So we have 8 films that contain yttrium. For each, the table shows the density of states near the Fermi level and work function, calculated with r2SCAN+rVV10. The code was VASP. One thing to know: the crystal structures came from an earlier relaxation with r2SCAN.

| crystal | crystal structure | film | DOS within 0.2 eV of the Fermi level (states/eV per atom) | work function (eV) |
|---|---|---|---|---|
| YAl3Ni(010) | Pnma | 8.0 Å | 0.52 | 4.149 |
| YNi2B2C(100) | I4/mmm | 5.3 Å | 0.50 | 4.119 |
| YGa3(111) | Cu3Au type | 14.6 Å | 0.33 | 4.114 |
| YAs(001) | rock salt | 23.0 Å | 0.06 | 4.103 |
| Y2Pd2Pb(100) | P4/mbm | 11.6 Å | 0.47 | 3.130 |
| YB2(11-20) | P6/mmm | 11.5 Å | 0.36 | 3.035 |
| Y2C(11-20) | R-3m | 8.9 Å | 0.96 | 2.897 |
| YSe(001) | rock salt | 14.2 Å | 0.39 | 2.827 |

What about the density of states near the Fermi level and the work function? In this table I don't see a clear link between them. Which crystal has the highest density of states near the Fermi level? That's Y2C(11-20), at 0.96 states/eV per atom. The lowest belongs to YAs(001), at 0.06 states/eV per atom.